Computed electronic permittivity and elastic constant C11 for crystals of space group P4/nmm

Below are calculated electronic permittivity and elastic constant C11 for 9 crystals of space group P4/nmm. The values come from PBEsol calculations run in Quantum ESPRESSO 7.5.

```
crystal  electronic relative permittivity  C11 (GPa)
PbBrF                                 5.5         80
SrZnNF                                5.5        151
CsLiTe                                4.9         34
BaLiTeF                               4.9         78
NaLiSe                                4.6         67
BaIF                                  3.9         61
CaIF                                  3.8         79
BaBrF                                 3.3         70
CaClF                                 3.2        107
```

Sorting by electronic permittivity leaves the elastic constant C11 without a recognizable pattern. Splitting the table into the 3 crystals that contain lithium and the rest gives mean elastic constants C11 of 60 GPa and 91 GPa. SrZnNF has the highest elastic constant C11 in the table (151 GPa), and CsLiTe has the lowest elastic constant C11 (34 GPa).